Computed volume per atom, c-axis Drude plasma energy, electron–phonon coupling constant and phonon-limited resistivity at 300 K of crystals of space group I4/mmm that contain gallium

What you see in the table are the volume per atom, c-axis Drude plasma energy, electron–phonon coupling constant and phonon-limited resistivity at 300 K of 6 crystals of space group I4/mmm that contain gallium, calculated with PBEsol using the unnamed plane-wave code.

```
crystal  volume per atom (Å³)  c-axis Drude plasma energy (eV)  electron–phonon coupling λ  resistivity from phonons at 300 K (μΩ cm)
NbGa3                    15.4                             2.44                        0.12                                         24
TaGa3                    15.4                             2.67                        0.17                                         28
SrGa4                    20.5                             2.99                        0.33                                         18
Ti2GaCu                  14.4                             4.09                        0.43                                         23
TiGa3                    15.2                             4.33                        0.21                                         12
ZrGa3                    16.8                             4.81                        0.28                                         13
```

Of all the crystals here, SrGa4 has the largest volume per atom, at 20.5 Å³, and Ti2GaCu has the smallest, at 14.4 Å³. Knowing the c-axis Drude plasma energy of a crystal here doesn't let you guess its volume per atom. There is no clear pattern between them.